**Substitution energy and change in volume per atom for point defects in crystals that contain cadmium**

The table lists the substitution energy and change in volume per atom of 9 point defects in crystals that contain cadmium, calculated with MACE-MPA-0 in MACE 0.3.16.

```
crystal,crystal structure,defect,substitution energy (eV),change in volume (%)
Zn3Cd3Se2S4,P3m1,"Ga-doped, cell of 36 atoms",0.1,-0.76
ZnCd2S3,P3m1,"In-doped, cell of 36 atoms",0.6,1.08
Zn4CdTe4Se,Imm2,"Sb-doped, cell of 50 atoms",2.0,0.90
ZnCdO2,R3m,"N-doped, cell of 28 atoms",4.3,-0.14
TiCdAg2O4,P-3m1,"Zr-doped, cell of 32 atoms",-0.7,2.79
In4CdP4S,R3m,"Al-doped, cell of 40 atoms",-0.7,-1.36
ZnCd3Se2S2,Pm,"Ga-doped, cell of 32 atoms",0.5,-1.30
MgCdTe2,P3m1,"Br-doped, cell of 36 atoms",-0.2,0.01
Sc2CdS4,I-4,"Zn-doped, cell of 35 atoms",3.1,0.10
```

Of all entries, Zr-doped TiCdAg2O4 reaches the largest change in volume per atom with 2.79 %, while Al-doped In4CdP4S stays at -1.36 %, the smallest value listed. The change in volume per atom varies without a clear pattern when the crystals are ordered by substitution energy.